This brief covers 10 crystals of space group I4/mmm. Their lattice parameter a and basal-plane thermal expansion coefficient at 300 K were calculated with PBEsol, run in Quantum ESPRESSO.

| crystal | a (Å) | basal-plane thermal expansion coefficient at 300 K (×10⁻⁶/K) |
|---|---|---|
| Sc3GaN4 | 4.4322 | 12 |
| BaCu2Se2 | 3.9919 | 28 |
| LaC2 | 3.8906 | 13 |
| YAu2 | 3.6798 | 15 |
| YAg2 | 3.6745 | 16 |
| YC2 | 3.6217 | 13 |
| HfAu2 | 3.5202 | 10 |
| ZrPd2 | 3.4135 | 10 |
| HfPd2 | 3.3830 | 9 |
| MoSi2 | 3.1886 | 6 |

The basal-plane thermal expansion coefficient at 300 K of BaCu2Se2 is the largest in the table, at 28 ×10⁻⁶/K, and that of MoSi2 the smallest, at 6 ×10⁻⁶/K. The lattice parameter a and the basal-plane thermal expansion coefficient at 300 K broadly move together: crystals with a larger lattice parameter a generally have a larger basal-plane thermal expansion coefficient at 300 K. Compare Sc3GaN4 with YAg2: the lattice parameter a is 4.4322 Å against 3.6745 Å, so larger for Sc3GaN4, while the basal-plane thermal expansion coefficient at 300 K of Sc3GaN4 is smaller, 12 ×10⁻⁶/K against 16 ×10⁻⁶/K.